Worked example with films that contain silicon: minimum direct gap, ionisation energy and electron affinity

Below you will find 9 films that contain silicon. Their minimum direct gap, ionisation energy and electron affinity were calculated with rev-vdW-DF2, and CP2K 2026.2 was the program used. These calculations start from structures that had already been relaxed with PBEsol.

```
crystal,crystal structure,film,minimum direct gap (eV),ionisation energy (eV),electron affinity (eV)
SiGe3(10-10),P6_3mc,"13.7 Å, H-capped",0.6,4.04,3.420
HfNiSi(110),half-Heusler,4.0 Å,0.2,4.14,3.932
SiGe(100),Iba2,"6.8 Å, H-capped",0.9,4.39,3.788
SiGe3Sn2(11-20),P3m1,"6.3 Å, H-capped",1.5,4.83,3.607
SiC(10-10),wurtzite,"13.3 Å, H-capped",3.1,5.12,2.392
MgSiN2(110),I-42d,6.5 Å,2.6,5.49,3.209
Si3N4(0001),P6_3/m,4.4 Å,1.3,5.97,4.737
Y2Si2O7(010),P2_1/c,5.4 Å,3.6,6.50,2.871
SiO2(001),P4_12_12,5.3 Å,3.7,7.97,4.328
```

One trend stands out: when the minimum direct gap is larger, the ionisation energy is in most cases higher too. Exceptions do occur, such as SiC(10-10) compared with Si3N4(0001). With 3.1 eV against 1.3 eV, SiC(10-10) has the larger minimum direct gap, but its ionisation energy (5.12 eV) is lower than that of Si3N4(0001) (5.97 eV).

Among these crystals, SiO2(001) has the largest minimum direct gap (3.7 eV). The smallest value, 0.2 eV, is found for HfNiSi(110). The 3 crystals that contain germanium have a mean minimum direct gap of 1.0 eV. For the others, the mean is 2.4 eV.